For this table we calculated the surface energy and work function of 19 films that contain silicon, using PBEsol as implemented in SIESTA.

```
crystal        crystal structure    film  surface energy (J/m²)  work function (eV)
ZrSi(100)                   Pnma   6.9 Å                   2.65                 2.3
Ti2SiGe(100)                C2/m   4.3 Å                   1.21                 3.5
Ti2MoSi6(001)               C222  19.4 Å                   2.29                 3.6
TiTaSi4(110)                C2/m   3.4 Å                   2.33                 3.7
ZrTiSi2(100)              Pmn2_1   5.6 Å                   2.14                 3.7
CaCo2Si2(100)             I4/mmm   9.6 Å                   2.16                 3.8
YNi2Si2(100)              I4/mmm   5.9 Å                   2.17                 4.0
W2SiC(11-20)               P-6m2   5.9 Å                   2.99                 4.1
TiSi2(001)                  Cmcm   7.2 Å                   1.95                 4.3
CoNiSi(100)                 Pnma   4.9 Å                   2.73                 4.3
NiRuSi2(001)                P2_1   9.1 Å                   2.28                 4.4
WMoSi4(010)                 Cmmm   3.9 Å                   2.75                 4.4
CoSi(001)                  P2_13   6.6 Å                   2.40                 4.5
RuSi(001)                  P2_13   9.4 Å                   2.54                 4.6
PdPtSi2(010)              Pmc2_1  12.0 Å                   2.34                 4.7
PdSi(100)                   Pnma  11.1 Å                   1.92                 4.8
Si5Pb(110)                  C2/m  11.6 Å                   1.14                 4.8
Si9C(11-20)                  R3m   7.4 Å                   1.23                 4.9
Pt2Si(100)                I4/mmm   9.8 Å                   1.96                 5.2
```

- Of all entries, Si5Pb(110) has the lowest surface energy and W2SiC(11-20) the highest, at 1.14 J/m² and 2.99 J/m² respectively.
- If you compare surface energy with work function row by row, no consistent trend shows up.
- For Ti2SiGe(100) and Si9C(11-20) the surface energy is almost the same (1.21 J/m² versus 1.23 J/m²), yet the work function of Ti2SiGe(100) is 3.5 eV and that of Si9C(11-20) is 4.9 eV.